The table lists shear modulus, elastic constant C13 and elastic constant C11 for 6 crystals that contain phosphorus. All values were calculated with RPBE in SIESTA.

```
crystal    structure  shear modulus (GPa)  C13 (GPa)  C11 (GPa)
B2PN            P3m1                  181      48.28      426.6
GaP         wurtzite                   48      27.07      142.6
YPbPS         P4/mmm                   40      20.38      124.4
AlGaInP3        P3m1                   40      32.85      126.1
In2AsP          P3m1                   26      24.31       86.7
RbPb2PBr2      P-6m2                   12      15.60       35.3
```

Sorting by elastic constant C11 brings out a trend. A higher elastic constant C11 generally means a higher elastic constant C13. The tendency does not always hold. For GaP, the elastic constant C11 is higher than for AlGaInP3 (142.6 GPa against 126.1 GPa), and still its elastic constant C13 is lower (27.07 GPa against 32.85 GPa).